The unnamed code was used with r2SCAN to calculate the formation energy, volume per atom and effective hole mass of the 10 crystals that contain tin tabulated below.

| crystal | structure | formation energy (eV/atom) | volume per atom (Å³) | hole mass (mₑ) |
|---|---|---|---|---|
| Zr4Ti3SnO16 | Pmm2 | -3.2671 | 11.9 | 2.7 |
| Ti2SnPbO6 | I4mm | -2.5120 | 13.4 | 0.7 |
| Cd2SiSnP4 | I-4 | -0.2312 | 23.3 | 0.3 |
| Zr4TiSn3O16 | Pmm2 | -2.9362 | 12.3 | 2.1 |
| Zr2TiSnO8 | Pmma | -3.1053 | 12.1 | 2.1 |
| Zn2Sn2SbP3 | C2 | -0.1989 | 24.6 | 0.1 |
| SnC7 | P-43m | 1.3523 | 8.1 | 0.3 |
| Si4SnC5 | P3m1 | -0.0201 | 11.4 | 0.6 |
| ZnSnSbP | Cc | -0.1643 | 26.7 | 0.1 |
| CeSnO4 | P4/nmm | -2.5719 | 12.2 | 1.4 |

In most cases, the entries with a larger effective hole mass are those with a lower formation energy. The trend does not hold for SnC7 and Zn2Sn2SbP3. Although SnC7 has the larger effective hole mass of the two (0.3 mₑ versus 0.1 mₑ), its formation energy of 1.3523 eV/atom is higher than that of Zn2Sn2SbP3 (-0.1989 eV/atom).